### A comparison of change in volume per atom, density of states near the Fermi level and substitution energy across point defects in crystals that contain carbon

The following table gives calculated values of change in volume per atom, density of states near the Fermi level and substitution energy for 12 point defects in crystals that contain carbon. All values were obtained with LDA in the unnamed code.

| crystal | crystal structure | defect | change in volume (%) | DOS within 0.4 eV of the Fermi level (states/eV per atom) | substitution energy (eV) |
|---|---|---|---|---|---|
| Ti5Al2C3 | R-3m | Mg-doped, cell of 40 atoms | 0.848 | 0.338 | 3.8 |
| ZrHfC | Pmn2_1 | Na-doped, cell of 24 atoms | 0.737 | 0.676 | 3.7 |
| Ta2Nb4C3 | Cm | Sn-doped, cell of 27 atoms | 0.827 | 0.415 | 2.7 |
| WMo2C3 | P-6m2 | Hf-doped, cell of 24 atoms | 1.587 | 0.287 | 0.7 |
| TiTaNbC3 | P3m1 | Sn-doped, cell of 24 atoms | 1.544 | 0.307 | 6.0 |
| TiTa3C3 | R3m | Nb-doped, cell of 28 atoms | 0.074 | 0.426 | 0.1 |
| TiWC2 | R-3m | B-doped, cell of 52 atoms | 0.294 | 0.327 | 0.1 |
| Si4Ge3C | Cm | B-doped, cell of 32 atoms | 0.676 | 0.106 | −0.8 |
| TaCr3CN3 | P3m1 | P-doped, cell of 32 atoms | 3.110 | 0.481 | 0.6 |
| HfTa2C3 | Immm | B-doped, −1.5% biaxial strain in the (001) plane, cell of 30 atoms | 0.293 | 0.267 | 0.5 |
| SrCaAs4C2 | Pmmm | La-doped, cell of 32 atoms | −1.101 | 0.277 | −0.3 |
| TaNbC2 | P-6m2 | W-doped, cell of 36 atoms | −0.556 | 0.701 | 0.0 |

In general, the substitution energy increases with the change in volume per atom, although the correspondence is not strict. One departure concerns B-doped Si4Ge3C and Nb-doped TiTa3C3. With a change in volume per atom of 0.676 %, B-doped Si4Ge3C exceeds Nb-doped TiTa3C3 (0.074 %), while its substitution energy, at −0.8 eV, is lower than that of Nb-doped TiTa3C3, at 0.1 eV. The change in volume per atom ranges from −1.101 % for La-doped SrCaAs4C2 to 3.110 % for P-doped TaCr3CN3.

The energies quoted refer to neutral defects and to exchange of atoms with the pure elements.